Crystals of three elements: volume per atom, formation energy and density of states near the Fermi level

We list 15 crystals of three elements in the table below. Each row shows the volume per atom, formation energy and density of states near the Fermi level of one crystal. These values were computed with r2SCAN in the unnamed plane-wave code.

```
crystal            volume per atom (Å³)  formation energy (eV/atom)  DOS within 0.2 eV of the Fermi level (states/eV per atom)
NbRuMo2 (F-43m)                    15.7                       -0.04                                                      0.896
RuWN (I-4m2)                       11.8                        0.12                                                      0.724
ZrV2N3 (I4/mmm)                    10.0                       -1.33                                                      0.616
SrPtAs (P6_3/mmc)                  23.7                       -1.16                                                      0.578
TiMo2N (P4/nmm)                    12.8                       -0.87                                                      0.574
Ni3Ag3Sn2 (Pmm2)                   15.7                        0.12                                                      0.565
ZrTaSi (Fmmm)                      17.4                       -0.71                                                      0.512
Fe4Co3Rh (P4/mmm)                  12.0                       -0.21                                                      0.459
TaNbSi (P3m1)                      17.6                       -0.04                                                      0.428
TaW2Mo (P4/mmm)                    16.3                       -0.08                                                      0.352
CoMoSi4 (P4/mmm)                   14.0                       -0.24                                                      0.317
PtSnSb (Pmn2_1)                    23.5                       -0.49                                                      0.311
Al4Ni3Cu (Cmmm)                    12.0                       -0.58                                                      0.307
Zn2NiPd (Pmmm)                     12.8                       -0.40                                                      0.268
SiSn2C5 (R3m)                      12.4                        1.08                                                      0.055
```

Among these crystals, the formation energy is highest for SiSn2C5 (1.08 eV/atom). It is lowest for ZrV2N3 (-1.33 eV/atom). No clear link between the density of states near the Fermi level and the formation energy appears in this table. Consider the 3 crystals that contain tin. Their formation energy has a mean of 0.24 eV/atom. The other crystals have a mean formation energy of -0.46 eV/atom.